# Crystals of four elements: shear modulus, longitudinal speed of sound and elastic constant C44

Listed are 18 crystals of four elements. For each, shear modulus, longitudinal speed of sound and elastic constant C44 were calculated with MACE-MPA-0, using MACE 0.3.16.

| crystal | shear modulus (GPa) | longitudinal speed of sound (km/s) | C44 (GPa) |
|---|---|---|---|
| SrCa2BiP (P4/mmm) | 7.8 | 3.1 | 1 |
| In4SbAsP2 (R3m) | 20.5 | 4.0 | 18 |
| MgHgGe2As4 (I-4) | 17.4 | 3.8 | 23 |
| CaZn2AsP (P3m1) | 31.6 | 4.8 | 25 |
| AlCuHg2Se4 (I-4) | 17.4 | 3.4 | 26 |
| SrAl2SnO6 (P4/mmm) | 50.6 | 6.5 | 35 |
| LaLuBiP (R3m) | 35.0 | 3.8 | 54 |
| Ba2RuPbO6 (P4/mmm) | 57.2 | 4.9 | 55 |
| Y2ScAlO6 (R-3) | 75.0 | 7.0 | 59 |
| ZrHfGe2O8 (P422) | 75.0 | 6.7 | 60 |
| BaSrZr2O6 (Fm-3m) | 86.7 | 7.0 | 74 |
| KLaSn2O6 (Fm-3m) | 86.2 | 6.5 | 77 |
| AlCoRuSn (P4mm) | 81.0 | 5.6 | 82 |
| Al3Ga2InN6 (P31m) | 97.5 | 7.8 | 82 |
| TiMoCN (R3m) | 102.2 | 7.4 | 98 |
| NbCrAlC (P6_3mc) | 96.9 | 7.2 | 113 |
| BaGe2PbO6 (Fm-3m) | 90.5 | 6.0 | 134 |
| MnMoAsP (P3m1) | 100.4 | 6.2 | 181 |

Elastic constant C44 ranges from 1 GPa for SrCa2BiP to 181 GPa for MnMoAsP. The data show a general tendency for elastic constant C44 to increase as shear modulus increases.

The tendency does not hold for BaSrZr2O6 compared with AlCoRuSn. Although BaSrZr2O6 has the higher shear modulus (86.7 GPa, against 81.0 GPa for AlCoRuSn), its elastic constant C44 of 74 GPa is lower than the 82 GPa of AlCoRuSn. A further exception is Al3Ga2InN6, which has the higher shear modulus (97.5 GPa against 90.5 GPa for BaGe2PbO6), yet its elastic constant C44 is lower than that of BaGe2PbO6 (82 GPa against 134 GPa). Shear modulus is almost equal for TiMoCN (102.2 GPa) and MnMoAsP (100.4 GPa), whereas elastic constant C44 is 98 GPa and 181 GPa respectively.

Not all of these crystals are necessarily makeable. The calculations do not address this, and some crystals exist only on paper.